Mean nearest-neighbour distance and surface energy computed for films with (11-20) faces

Using CP2K at the rev-vdW-DF2 level, we obtain the mean nearest-neighbour distance and surface energy for 7 films with (11-20) faces. The table below summarizes them.

```
crystal,crystal structure,film,mean nearest-neighbour distance (Å),surface energy (J/m²)
LuB2(11-20),P6/mmm,8.0 Å,2.0223,2.8
MoN(11-20),WC type,8.5 Å,2.1307,2.4
HfN(11-20),wurtzite,3.5 Å,2.1150,1.1
PdTeSe(11-20),P3m1,7.8 Å,2.5997,0.9
GeSnTeSe(11-20),R3m,6.3 Å,2.6847,0.5
Pb2SeS(11-20),R-3m,8.6 Å,2.8127,0.4
CdHgS2(11-20),P3m1,4.1 Å,2.4878,0.3
```

The mean nearest-neighbour distance and the surface energy largely run against each other: where the mean nearest-neighbour distance is larger, the surface energy is usually lower. Compare GeSnTeSe(11-20) with CdHgS2(11-20). The mean nearest-neighbour distance of GeSnTeSe(11-20) is larger (2.6847 Å against 2.4878 Å), while its surface energy is higher (0.5 J/m² against 0.3 J/m²).

Averaged over the 3 crystals that contain selenium, the surface energy is 0.6 J/m². For the rest of the table it is 1.6 J/m². LuB2(11-20) shows the highest surface energy in the table (2.8 J/m²), while CdHgS2(11-20) shows the lowest (0.3 J/m²). MoN(11-20) and HfN(11-20) have nearly the same mean nearest-neighbour distance, 2.1307 Å and 2.1150 Å, yet their surface energy differs clearly: 2.4 J/m² against 1.1 J/m².